Here are mean nearest-neighbour distance and elastic constant C13 for 15 crystals that contain nickel. Every value was calculated with MACE-MPA-0, using MACE 0.3.16.

\begin{tabular}{lrr}
\hline
crystal & mean nearest-neighbour distance (Å) & C13 (GPa) \\
\hline
FeNi3Ir3Ge (P4mm) & 2.560 & 192.85 \\
TiAlNi (P3m1) & 2.550 & 81.34 \\
Al3NiRhIr (P3m1) & 2.552 & 126.15 \\
FeNi2Pt (P4mm) & 2.546 & 174.69 \\
Fe2Co3Ni3 (P4mm) & 2.509 & 147.96 \\
CoNi2Cu4Pt (P4/mmm) & 2.548 & 137.45 \\
Mn2ZnNi3 (P4/mmm) & 2.519 & 135.76 \\
NiBi4 (P4/nbm) & 2.877 & 29.28 \\
Ni4Sb3S5 (R3) & 2.352 & 70.71 \\
AlCoNi (half-Heusler) & 2.383 & 117.30 \\
Ti4NiIr5 (P4/mmm) & 2.631 & 152.18 \\
BeNiCu2 (P4/mmm) & 2.417 & 126.45 \\
CoNi6Pd (P4/mmm) & 2.493 & 166.94 \\
TaNi3CuW (R3m) & 2.494 & 168.37 \\
Fe3Ni4Pt (R-3m) & 2.574 & 118.35 \\
\hline
\end{tabular}

In this table, mean nearest-neighbour distance and elastic constant C13 don't appear to be related in any clear way. NiBi4 has the largest mean nearest-neighbour distance here (2.877 Å), and Ni4Sb3S5 the smallest (2.352 Å). Between FeNi3Ir3Ge and TiAlNi there is little difference in mean nearest-neighbour distance (2.560 Å vs. 2.550 Å), but a clear one in elastic constant C13 (192.85 GPa vs. 81.34 GPa).